# Computed volume per atom and transverse speed of sound of selected crystals of two elements

For 10 crystals of two elements, the volume per atom and transverse speed of sound were computed with r2SCAN, using the unnamed code. The results are given in the table.

| crystal | structure | volume per atom (Å³) | transverse speed of sound (km/s) |
|---|---|---|---|
| CoSi2 | fluorite | 12.512 | 3.92 |
| WMo | CsCl type | 15.759 | 3.14 |
| WMo | P4/mmm | 15.769 | 3.01 |
| W3Mo | Fm-3m | 15.838 | 2.99 |
| CeS | rock salt | 22.979 | 3.02 |
| AuSn | NiAs type | 23.001 | 1.41 |
| CdS | zinc blende | 25.384 | 1.90 |
| InAs | zinc blende | 28.502 | 2.28 |
| BaS | rock salt | 33.155 | 2.47 |
| InBi | zinc blende | 38.558 | 1.54 |

The volume per atom and the transverse speed of sound tend to move in opposite directions here: a larger volume per atom usually comes with a lower transverse speed of sound. Compare BaS with AuSn. Although BaS has the larger volume per atom (33.155 Å³ versus 23.001 Å³), its transverse speed of sound of 2.47 km/s is higher than the 1.41 km/s of AuSn.